The table below lists the formation energy and basal-plane product of resistivity and mean free path of 11 crystals that contain hafnium, as calculated with PBEsol in the unnamed code.

```
crystal,structure,formation energy (eV/atom),basal-plane product of resistivity and mean free path (×10⁻¹⁶ Ω m²)
HfTa2CN2,P3m1,-1.155,6.49
Hf2PC,R-3m,-1.136,10.10
HfAlCoRh,P4mm,-0.715,10.73
HfNbC2,R-3m,-0.840,10.97
YHfN2,R-3m,-1.928,12.17
HfRuN,P3m1,-0.563,12.64
HfVN2,R3m,-1.190,13.93
Hf2CN,R3m,-0.975,15.71
HfVGe2,P4/mmm,-0.190,15.76
ScHf5,P-62m,-0.015,17.09
ZrHfCN,P3m1,-1.304,21.48
```

The formation energies and basal-plane products of resistivity and mean free path in the table show no consistent connection. The mean formation energy is −1.186 eV/atom among the 6 crystals that contain nitrogen and −0.579 eV/atom among those that do not. Of the crystals listed, ScHf5 has the highest formation energy, −0.015 eV/atom, and YHfN2 has the lowest formation energy, −1.928 eV/atom.